Using the unnamed code with PBE, we calculated the distance to the site's neighbours, maximum gap near the Fermi level and substitution energy of 16 phosphorus-doped crystals. The table summarizes the values.

```
crystal	crystal structure	defect	mean distance to neighbours (Å)	max. gap near the Fermi level (eV)	substitution energy (eV)
Bi2Sb2As2Te7Se2	–	P-doped, sheet, cell of 30 atoms	2.96	0.549	1.3
PbS	rock salt	P-doped, cell of 32 atoms	2.94	0.278	1.8
PtSn2Se2S4	–	P-doped, sheet, cell of 27 atoms	2.44	0.801	1.2
Si7Ge	Pm	P-doped, cell of 32 atoms	2.37	0.377	0.3
ZnCd3SeS3	Pmm2	P-doped, cell of 32 atoms	2.47	0.895	2.2
Zr3Hf2S10	–	P-doped, sheet, cell of 30 atoms	2.58	0.900	2.7
Ga3InO6	Cm	P-doped, cell of 30 atoms	2.32	0.668	4.7
ZnCdAs4	F222	P-doped, cell of 24 atoms	2.46	0.230	0.0
Cd2SeS	Pm	P-doped, cell of 32 atoms	2.54	0.609	2.1
ScInSiGeO7	P1	P-doped, cell of 33 atoms	2.25	0.875	5.1
HfSiO4	I4_1/amd	P-doped, cell of 36 atoms	2.07	2.257	8.4
Zn6SeS5	Cm	P-doped, cell of 24 atoms	2.33	1.540	2.2
Ba3SrH6Se12N2	P-6	P-doped, cell of 24 atoms	1.64	0.289	0.6
ZrPdSn	half-Heusler	P-doped, cell of 24 atoms	2.66	0.488	0.6
KBiTe2	R-3m	P-doped, −0.8% biaxial strain in the (0001) plane, cell of 28 atoms	3.17	1.071	1.9
MgZnCd2S2O2	Amm2	P-doped, cell of 32 atoms	2.33	0.673	2.5
```

The largest maximum gap near the Fermi level in the table belongs to P-doped HfSiO4 (2.257 eV), and the smallest belongs to P-doped ZnCdAs4 (0.230 eV). In most cases, a larger maximum gap near the Fermi level goes together with a higher substitution energy. Compare P-doped KBiTe2 and P-doped Ga3InO6: the maximum gap near the Fermi level is larger for P-doped KBiTe2 (1.071 eV as opposed to 0.668 eV), yet the substitution energy of P-doped KBiTe2 is lower, at 1.9 eV against 4.7 eV. The mean maximum gap near the Fermi level is 1.170 eV for the 3 crystals that contain silicon, and 0.692 eV for all the others.

The defects are neutral, and their energies are given for atoms exchanged with the pure elements.